Below you'll find the formation energy, mean nearest-neighbour distance and minimum direct gap of 9 crystals of three elements. Everything was calculated in SIESTA 5.4.2 at the optB88-vdW level.

| crystal | structure | formation energy (eV/atom) | mean nearest-neighbour distance (Å) | minimum direct gap (eV) |
|---|---|---|---|---|
| Rb2Zr2O5 | P4/mmm | -3.05 | 2.2528 | 1.8 |
| SnSiO4 | P-3m1 | -1.70 | 1.7579 | 1.0 |
| SiGeO4 | P-3m1 | -1.96 | 1.6734 | 3.0 |
| Ti3GeO8 | Cm | -2.93 | 1.8603 | 2.9 |
| RbScO2 | P6_3/mmc | -2.81 | 2.2556 | 0.9 |
| Al2InN3 | P-3m1 | -0.94 | 2.1258 | 2.6 |
| SrZrO3 | cubic perovskite | -3.70 | 2.2557 | 3.6 |
| Cd6Se5S | Cm | -0.65 | 2.6495 | 0.5 |
| GaInP2 | P3m1 | -0.27 | 2.4545 | 0.3 |

Crystals with a larger minimum direct gap mostly have a lower formation energy. One exception is SiGeO4 against Rb2Zr2O5: SiGeO4 has the larger minimum direct gap (3.0 eV versus 1.8 eV), but its formation energy is higher, -1.96 eV/atom versus -3.05 eV/atom. Al2InN3 and RbScO2 don't follow it either: Al2InN3 has the larger minimum direct gap, 2.6 eV to 0.9 eV for RbScO2, but a formation energy of -0.94 eV/atom, which is higher than the -2.81 eV/atom of RbScO2. The largest minimum direct gap in the table belongs to SrZrO3, at 3.6 eV, and the smallest to GaInP2, at 0.3 eV. If you split off the 6 crystals that contain oxygen, their average minimum direct gap is 2.2 eV, compared with 1.1 eV for the others.